Volume per atom and density of crystals of space group P6_3/mmc that contain antimony

We now look at 13 crystals of space group P6_3/mmc that contain antimony. Their volume per atom and density, as given below, come from r2SCAN calculations carried out in VASP 6.6.1. The mean atomic mass is simply worked out from the formula, so it is not a result of the calculations.

| crystal | mean atomic mass (u) | volume per atom (Å³) | density (g/cm³) |
|---|---|---|---|
| PtSb | 158 | 24.61 | 10.7 |
| BaAgSb | 122 | 31.80 | 6.4 |
| Ba3SbN | 110 | 33.27 | 5.5 |
| BaCuSb | 108 | 29.26 | 6.1 |
| HfNi2Sb | 104 | 15.51 | 11.2 |
| Rb3Sb | 95 | 49.45 | 3.2 |
| SrCuSb | 91 | 26.16 | 5.8 |
| TiSb | 85 | 26.77 | 5.3 |
| ScSb | 83 | 31.52 | 4.4 |
| Nb2SbC | 80 | 15.96 | 8.3 |
| Ti3Sb | 66 | 17.64 | 6.2 |
| K3Sb | 60 | 43.01 | 2.3 |
| Na3Sb | 48 | 29.14 | 2.7 |

There is a general tendency for the density to be lower in crystals whose volume per atom is larger. An exception appears with BaAgSb and TiSb. The density of BaAgSb is higher (6.4 g/cm³, against 5.3 g/cm³ for TiSb), even though BaAgSb has the larger volume per atom (31.80 Å³, against 26.77 Å³). Why is BaAgSb denser than TiSb when its volume per atom is larger? Density is the mean atomic mass over the volume per atom, and the mean atomic mass of BaAgSb is 122 u, against 85 u for TiSb. The heavier atoms fully account for the higher density. The density ranges from 2.3 g/cm³ for K3Sb up to 11.2 g/cm³ for HfNi2Sb.